**Calculated mean nearest-neighbour distance and density of crystals of three elements**

With vdW-DF-C09 in SIESTA 5.4.2, the mean nearest-neighbour distance and density were calculated for 11 crystals of three elements, and the table collects the results. Unlike the other columns, the mean atomic mass is fixed by the formula alone.

| crystal | mean atomic mass (u) | mean nearest-neighbour distance (Å) | density (g/cm³) |
|---|---|---|---|
| Sn4PbSe5 (I4/mmm) | 107.69 | 3.004 | 6.47 |
| Ga2SbP (P3m1) | 73.05 | 2.459 | 4.88 |
| SrHgBr3 (R3c) | 105.58 | 2.983 | 5.18 |
| V2RuRe (Heusler) | 97.29 | 2.596 | 11.99 |
| KLiTe (P4/nmm) | 57.88 | 3.071 | 3.29 |
| Co3NiSi8 (Pm-3m) | 38.35 | 2.317 | 4.97 |
| CaCO3 (R-3c) | 20.02 | 1.513 | 2.75 |
| Ga2InAs3 (P3m1) | 79.84 | 2.502 | 5.27 |
| Pt2SiGe (Pmn2_1) | 122.72 | 2.491 | 12.85 |
| In2Ni3Bi2 (C2/m) | 117.67 | 2.672 | 10.21 |
| BaTiO3 (Amm2) | 46.64 | 2.088 | 6.07 |

Of the crystals listed, Pt2SiGe has the highest density, at 12.85 g/cm³, and CaCO3 the lowest density, at 2.75 g/cm³. As a tendency, crystals whose mean atomic mass is higher also have a higher density. A counterexample is Sn4PbSe5, whose mean atomic mass of 107.69 u is higher than the 97.29 u of V2RuRe, while its density, 6.47 g/cm³, is lower than the 11.99 g/cm³ found for V2RuRe. Sn4PbSe5 is less dense than V2RuRe despite its heavier atoms, because they take up more room: 27.63 Å³ per atom against 13.47 Å³. As density is mean atomic mass over volume per atom, this accounts for the difference. Also contrary to the tendency, Ga2SbP has a higher mean atomic mass than BaTiO3, 73.05 u compared with 46.64 u, while its density, at 4.88 g/cm³, is lower than the 6.07 g/cm³ found for BaTiO3. The lower density of Ga2SbP compared with BaTiO3, despite heavier atoms, follows from the volume per atom, 24.84 Å³ against 12.75 Å³. Density being mean atomic mass divided by volume per atom, the volume difference prevails.